For 10 point defects in crystals that contain nitrogen, the change in volume per atom and distance to the site's neighbours were obtained from AM05 calculations carried out with SIESTA, and the results are collected in the following table.

<table>
<tr><th>crystal</th><th>crystal structure</th><th>defect</th><th>change in volume (%)</th><th>mean distance to neighbours (Å)</th></tr>
<tr><td>Al3PN2</td><td>P3m1</td><td>16.7% Cd</td><td>1.5</td><td>2.1888</td></tr>
<tr><td>Ti4V3MoN4</td><td>Pmm2</td><td>25% S</td><td>10.1</td><td>2.1784</td></tr>
<tr><td>HgGeN2</td><td>P3m1</td><td>25% Li</td><td>-5.8</td><td>2.0070</td></tr>
<tr><td>Si3N4</td><td>Fd-3m</td><td>16.7% Sb</td><td>11.5</td><td>2.0012</td></tr>
<tr><td>ZrHfTiN3</td><td>P3m1</td><td>8.33% S</td><td>4.0</td><td>2.4280</td></tr>
<tr><td>AlN</td><td>wurtzite</td><td>P-doped, cell of 36 atoms</td><td>4.2</td><td>2.2068</td></tr>
<tr><td>ZrMoN2</td><td>P-6m2</td><td>25% Hf</td><td>-0.4</td><td>2.2588</td></tr>
<tr><td>GeN2</td><td>Pa-3</td><td>Ga-doped, cell of 24 atoms</td><td>0.8</td><td>2.0600</td></tr>
<tr><td>InN</td><td>zinc blende</td><td>6.25% S</td><td>3.5</td><td>2.5333</td></tr>
<tr><td>Ba3AsN</td><td>Pm-3m</td><td>25% Te</td><td>0.8</td><td>3.9029</td></tr>
</table>

No clear relation between the change in volume per atom and the distance to the site's neighbours appears in this table. Among the crystals in the table, Ba3AsN with 25% Te has the largest distance to the site's neighbours, at 3.9029 Å, while Si3N4 with 16.7% Sb has the smallest, at 2.0012 Å.